The table lists the calculated band gap and density of 8 crystals that contain aluminium. All values were obtained with MS0 in VASP.

| crystal | structure | band gap (eV) | density (g/cm³) |
|---|---|---|---|
| Al3AsP2 | Imm2 | 2.0 | 2.818 |
| AlSe | I4/mmm | 0.7 | 4.381 |
| Al2InSb2P | P3m1 | 0.3 | 4.365 |
| Al2InSb2As | P3m1 | 0.2 | 4.633 |
| Al2CuRu | Cmme | 0.0 | 6.909 |
| NbAl5Pt2 | I4/mmm | 0.0 | 8.440 |
| TaNbAl10Pt4 | Cmmm | 0.0 | 9.098 |
| Al2CuIr | Cmme | 0.0 | 9.753 |

The density and the band gap tend to move in opposite directions: where the density is higher, the band gap is mostly smaller. The tendency does not hold for AlSe compared with Al2InSb2P. Although the density of AlSe is higher, at 4.381 g/cm³ against 4.365 g/cm³, its band gap of 0.7 eV is larger than the 0.3 eV of Al2InSb2P.